### Band gap and electron affinity for sheets that contain sulfur: calculated values

We computed band gap and electron affinity with PBE0@PBE in GPAW for 9 sheets that contain sulfur, and the table gives the results. The crystal structures had been relaxed beforehand, using PBE.

```
crystal,band gap (eV),electron affinity (eV)
Hf3TeS5,2.416,4.2
Hf3TeSeS4,2.284,4.3
Sn2SeS3,2.662,4.7
Hf3TeSe2S3,2.211,4.2
Ge6Te5S,1.984,2.9
HfPt2S6,3.087,4.1
Zr2HfS6,2.893,4.4
Bi4TeS5,2.196,4.8
Ga3Se2S,3.446,3.3
```

For the electron affinity, the extremes are Bi4TeS5 (4.8 eV) and Ge6Te5S (2.9 eV). In this table, the electron affinity and the band gap show no clear relation to each other.